This table contains band gap and median optical transition energy of 19 crystals that contain silver. The values come from HSE06 calculations run in VASP.

```
crystal              band gap (eV)  median optical transition energy (eV)
ScAg2AsS4 (P2/m)             0.844                                    4.0
ScAg2SbS4 (P2/m)             0.960                                    4.2
ScAg2BiS4 (P2/m)             1.630                                    4.6
CuAgHgSiSe4 (I-4)            0.938                                    5.2
InAgSe2 (I-42d)              0.981                                    5.5
ZnCuAgSiSe4 (I-4)            1.468                                    6.1
Sc2CuAgS4 (I-4)              2.506                                    6.1
Sc2CuAgS4 (P222_1)           2.449                                    6.1
ScAgS2 (I-42d)               2.867                                    6.2
AlGaAg2Se4 (I-4)             1.893                                    6.2
ScInAg2S4 (P2/m)             2.011                                    6.2
AlGa2Ag3S6 (P31c)            2.108                                    6.3
VAgO3 (R-3)                  2.857                                    6.5
AlAgSe2 (I-42d)              2.324                                    6.6
CaAg2S2 (P-3m1)              1.868                                    6.6
Mg2InAgS4 (I-42m)            2.873                                    7.6
Mg4GaInAg2S8 (Amm2)          3.101                                    7.7
Mg2GaAgS4 (I-42m)            3.296                                    7.9
AgNbO3 (P4mm)                2.831                                    7.9
```

Median optical transition energy and band gap tend to move together here. Crystals with a higher median optical transition energy mostly show a larger band gap. Compared with Sc2CuAgS4 (I-4), CaAg2S2 has a higher median optical transition energy (6.6 eV against 6.1 eV) but a smaller band gap (1.868 eV against 2.506 eV), contrary to the tendency. AlAgSe2 and ScAgS2 also depart from the tendency. AlAgSe2 has the higher median optical transition energy, 6.6 eV compared with 6.2 eV, but its band gap of 2.324 eV is smaller than the 2.867 eV of ScAgS2. The mean median optical transition energy is 7.7 eV among the 3 crystals that contain magnesium and 5.9 eV among the rest.

Calculations of this type leave open whether these crystals can all be made. Some of them have so far existed only on paper.